Calculated electron affinity, maximum atomic spin moment and ionisation energy are given here for 13 films with (100) faces that contain oxygen. The method is PBEsol, and the program is Quantum ESPRESSO.

| crystal | crystal structure | film | electron affinity (eV) | max. spin moment of an atom (μB) | ionisation energy (eV) |
|---|---|---|---|---|---|
| BaFe2S2O(100) | Pmmn | 5.8 Å | 3.588 | 2.5 | 3.6 |
| Ba2Mn2Se2OF2(100) | I4/mmm | 4.2 Å | 3.603 | 3.9 | 4.1 |
| NbCrO4(100) | I-4m2 | 7.7 Å | 4.583 | 2.3 | 4.8 |
| YMnO3(100) | Pnma | 5.6 Å | 4.019 | 3.0 | 5.0 |
| MnSeO3(100) | Pnma | 6.0 Å | 4.319 | 3.9 | 5.2 |
| CaMnO3(100) | Pnma | 7.9 Å | 5.262 | 2.3 | 5.5 |
| LiCoPO4(100) | I-4 | 7.1 Å | 5.366 | 2.3 | 5.5 |
| LiMnPO4(100) | I-4 | 9.7 Å | 3.863 | 3.8 | 5.5 |
| HfVO4(100) | Cmmm | 6.5 Å | 5.773 | 0.7 | 6.1 |
| LiNiO2(100) | C2/m | 9.5 Å | 6.219 | 0.7 | 6.3 |
| NbMnO4(100) | I-4m2 | 3.9 Å | 5.404 | 3.0 | 6.4 |
| NaNiO2(100) | C2/m | 5.0 Å | 6.199 | 0.6 | 6.4 |
| VSnO4(100) | Cmmm | 13.0 Å | 6.309 | 0.8 | 6.5 |

In most pairs of crystals, the one with the larger electron affinity has the smaller maximum atomic spin moment. Compare MnSeO3(100) with BaFe2S2O(100). The electron affinity of MnSeO3(100) is larger: 4.319 eV against 3.588 eV. The maximum atomic spin moment of MnSeO3(100) is larger: 3.9 μB against 2.5 μB.